We start from 9 crystals that contain bromine. For each of them the table gives the effective electron mass, minimum direct gap and mean nearest-neighbour distance, calculated at the r2SCAN+D4 level with the unnamed code.

```
crystal     structure  electron mass (mₑ)  minimum direct gap (eV)  mean nearest-neighbour distance (Å)
Rb4Br3Cl        Im-3m                0.34                     5.04                                3.521
K4Br3Cl         Im-3m                0.36                     5.01                                3.387
RbLiBrCl          R3m                0.43                     4.99                                2.889
RbLiBrF           R3m                0.47                     4.86                                2.633
AcBr3          P6_3/m                0.75                     4.60                                3.199
RbLiIBr           R3m                0.37                     4.19                                3.089
HgH4C3Br2N        P-1                1.47                     2.95                                1.516
Bi2SBr2O        P-4m2                0.25                     2.00                                2.804
InCuBr4          P2/m                0.46                     0.68                                2.661
```

Compare the minimum direct gap with the mean nearest-neighbour distance: where one is larger, the other is usually larger too. RbLiBrCl and AcBr3 go against this. The minimum direct gap is larger for RbLiBrCl (4.99 eV) than for AcBr3 (4.60 eV), whereas the mean nearest-neighbour distance of RbLiBrCl, 2.889 Å, is smaller than that of AcBr3, 3.199 Å. The mean nearest-neighbour distance is largest for Rb4Br3Cl, at 3.521 Å, and smallest for HgH4C3Br2N, at 1.516 Å.